# Calculated band gap and effective electron mass for crystals of space group I-4m2

We calculated the band gap and effective electron mass of 8 crystals of space group I-4m2 with r2SCAN, using VASP 6.6.1. The table collects the results. The geometries come from an earlier relaxation with PBEsol, not from the method used for the values. The column with the mean atomic mass needs no calculation. The formula fixes it.

| crystal | band gap (eV) | electron mass (mₑ) | mean atomic mass (u) |
|---|---|---|---|
| Lu2VPO8 | 3.428 | 1.862 | 47 |
| LiCr4AsO8 | 1.460 | 0.837 | 30 |
| Al2BP3 | 1.104 | 0.340 | 26 |
| YSc2InN4 | 1.162 | 0.332 | 44 |
| ZrHfSi2Se8 | 1.072 | 0.232 | 80 |
| Al3Ga4As6P | 1.521 | 0.153 | 60 |
| AlSnBrN2 | 0.868 | 0.129 | 51 |
| Zn2HgSe2S | 0.904 | 0.094 | 87 |

The band gap ranges from 0.868 eV for AlSnBrN2 up to 3.428 eV for Lu2VPO8. Crystals with a larger band gap mostly have a larger effective electron mass too. Al2BP3 and Al3Ga4As6P are one counterexample. The band gap of Al3Ga4As6P (1.521 eV) is larger than that of Al2BP3 (1.104 eV), but the effective electron mass of Al3Ga4As6P (0.153 mₑ) is smaller than that of Al2BP3 (0.340 mₑ).